## Crystals of space group P4/mmm: longitudinal speed of sound, Poisson's ratio and mean nearest-neighbour distance

In this section we turn to 9 crystals of space group P4/mmm, whose longitudinal speed of sound, Poisson's ratio and mean nearest-neighbour distance were calculated with PET-OMat-S using UPET and are set out in the table below.

| crystal | longitudinal speed of sound (km/s) | Poisson's ratio | mean nearest-neighbour distance (Å) |
|---|---|---|---|
| LiBi | 2.5 | 0.3923 | 3.208 |
| TaIr | 4.5 | 0.3304 | 2.811 |
| Al6CoAg4Pt | 4.2 | 0.4083 | 2.702 |
| Pb2TeS | 3.2 | 0.2915 | 3.156 |
| TaNbRu6 | 5.7 | 0.3031 | 2.756 |
| Ta4Co4NiRu | 4.6 | 0.3708 | 2.607 |
| FeRuSi4 | 7.3 | 0.2621 | 2.351 |
| Li2InPTe | 3.7 | 0.3246 | 2.607 |
| Al6AuSn | 4.0 | 0.4005 | 2.867 |

Comparing the longitudinal speed of sound with the mean nearest-neighbour distance, one finds that a higher longitudinal speed of sound goes with a smaller mean nearest-neighbour distance in most of the table. Compare TaIr and Li2InPTe. Although the longitudinal speed of sound of TaIr is higher (4.5 km/s against 3.7 km/s), its mean nearest-neighbour distance (2.811 Å) is larger than the 2.607 Å of Li2InPTe. Among these crystals the mean nearest-neighbour distance is largest for LiBi, at 3.208 Å, and smallest for FeRuSi4, at 2.351 Å.